# Lattice parameter a, longitudinal speed of sound, Grüneisen parameter and Poisson's ratio for crystals of space group Fm-3m

This table collects calculated lattice parameter a, longitudinal speed of sound, Grüneisen parameter and Poisson's ratio for 7 crystals of space group Fm-3m, obtained with r2SCAN as implemented in VASP.

| crystal | a (Å) | longitudinal speed of sound (km/s) | Grüneisen parameter at 300 K | Poisson's ratio |
|---|---|---|---|---|
| Ba2TiNbO6 | 8.1470 | 7.097 | 1.762 | 0.25 |
| VCr3 | 5.7107 | 7.411 | 1.552 | 0.32 |
| V3Mo | 6.0499 | 5.851 | 1.615 | 0.43 |
| Ba2NbAlO6 | 7.9726 | 7.020 | 1.773 | 0.25 |
| Ba2TiSnO6 | 8.1284 | 6.918 | 1.753 | 0.24 |
| Ba2HfTiO6 | 8.1552 | 6.696 | 1.806 | 0.24 |
| VMo3 | 6.2212 | 6.550 | 1.545 | 0.32 |

- At 1.806, the Grüneisen parameter of Ba2HfTiO6 is the largest in the table, while VMo3 has the smallest, 1.545.
- On the whole, the lattice parameter a follows the Grüneisen parameter, with a larger Grüneisen parameter usually accompanied by a larger lattice parameter a.
- Compared with VMo3, VCr3 has the larger Grüneisen parameter (1.552 against 1.545), but its lattice parameter a, 5.7107 Å, is smaller than the 6.2212 Å of VMo3.